Density of states near the Fermi level and mean nearest-neighbour distance calculated for crystals that contain indium

What follows is a table of 10 crystals that contain indium. The density of states near the Fermi level and mean nearest-neighbour distance given for each were calculated in VASP 6.6.1 with PBEsol.

```
crystal              DOS within 0.2 eV of the Fermi level (states/eV per atom)  mean nearest-neighbour distance (Å)
In3Ni2Au2Sn3 (P3m1)                                                        0.3                               2.6301
InAg2Sn (P4/mmm)                                                           0.3                               3.0487
GaInNiTe4 (I-4)                                                            0.8                               2.5346
Al2InSbN2 (I-4m2)                                                          0.4                               2.0949
BaZrIn6 (P4/mmm)                                                           0.5                               3.1943
In2Ni2Cu (P3m1)                                                            0.6                               2.4755
Na2AlInCl6 (P4/mmm)                                                        0.1                               2.6816
InSi (zinc blende)                                                         0.7                               2.6025
GaIn2As2N (P3m1)                                                           0.1                               2.2908
TmInAg2 (Heusler)                                                          2.6                               2.9835
```

If one sorts the table by density of states near the Fermi level, the mean nearest-neighbour distance shows no clear pattern along the list.